This table covers 8 crystals that contain tantalum. Their mean nearest-neighbour distance and effective electron mass come from RPBE calculations run in SIESTA 5.4.2. No calculation enters the mean atomic mass, which the formula alone fixes.

\begin{tabular}{lrrr}
\hline
crystal & mean nearest-neighbour distance (Å) & mean atomic mass (u) & electron mass (mₑ) \\
\hline
Sc2TaNbO8 (P2) & 1.97 & 40.98 & 1.984 \\
NaTaO3 (R-3) & 2.03 & 50.39 & 2.207 \\
Na2TaNbO6 (R3) & 2.04 & 41.58 & 0.729 \\
KTaO3 (R-3) & 2.10 & 53.61 & 3.056 \\
K2TaNbO6 (R3m) & 2.10 & 44.80 & 0.790 \\
TaNbTl6O8 (Amm2) & 2.24 & 101.76 & 0.632 \\
Cs2TaNbO6 (P4/mmm) & 2.25 & 63.57 & 0.414 \\
TaPb2BiS6 (C2/m) & 2.59 & 99.67 & 0.273 \\
\hline
\end{tabular}

Where the effective electron mass is larger, the mean nearest-neighbour distance is usually smaller. KTaO3 and Sc2TaNbO8 run against this tendency: KTaO3 has the larger effective electron mass (3.056 mₑ against 1.984 mₑ), yet its mean nearest-neighbour distance is larger, 2.10 Å against 1.97 Å. The effective electron mass ranges from 0.273 mₑ for TaPb2BiS6 to 3.056 mₑ for KTaO3.